# Maximum zone-centre phonon frequency without LO shift and formation energy of crystals that contain selenium

For 11 crystals that contain selenium I have put together the maximum zone-centre phonon frequency without LO shift and formation energy below. None of these numbers are measured. They come from PET-OMAD-S calculations run in UPET.

```
crystal             max. phonon at Γ, no LO shift (cm⁻¹)  formation energy (eV/atom)
GeSnTeSe (P4/mmm)                                    116                       -0.19
Cd6Te5Se (P2/m)                                      141                       -0.29
Ge2Sn2SeS (P4mm)                                     166                       -0.05
InTlSeS (P4/mmm)                                     168                       -0.34
Cd2PbSe2S (P-3m1)                                    206                       -0.50
CdPb2SeS2 (P-3m1)                                    225                       -0.53
ZnHg3TeSe2S (Amm2)                                   232                       -0.24
Zn3Pb3Se5S (P3m1)                                    270                       -0.47
Zn3PbTeSe2S (Pm)                                     314                       -0.48
In4SeS5 (C2)                                         327                       -0.55
BeCd2SeS2 (Imm2)                                     501                       -0.66
```

On the whole, the formation energy goes down as the maximum zone-centre phonon frequency without LO shift goes up: where the maximum zone-centre phonon frequency without LO shift is higher, the formation energy is mostly lower. An example that does not fit is ZnHg3TeSe2S, whose maximum zone-centre phonon frequency without LO shift of 232 cm⁻¹ is higher than the 168 cm⁻¹ of InTlSeS, while its formation energy, at -0.24 eV/atom, is higher than the -0.34 eV/atom of InTlSeS. Zn3Pb3Se5S and Cd2PbSe2S go against the trend as well. The maximum zone-centre phonon frequency without LO shift of Zn3Pb3Se5S is higher (270 cm⁻¹ compared with 206 cm⁻¹), but its formation energy (-0.47 eV/atom) is higher than that of Cd2PbSe2S (-0.50 eV/atom). Averaged over the 4 crystals that contain cadmium, the formation energy is -0.49 eV/atom. For the remaining crystals the mean is -0.33 eV/atom. Keep in mind that calculations like these don't tell us whether all of these crystals can actually be made. Some of them exist only on paper.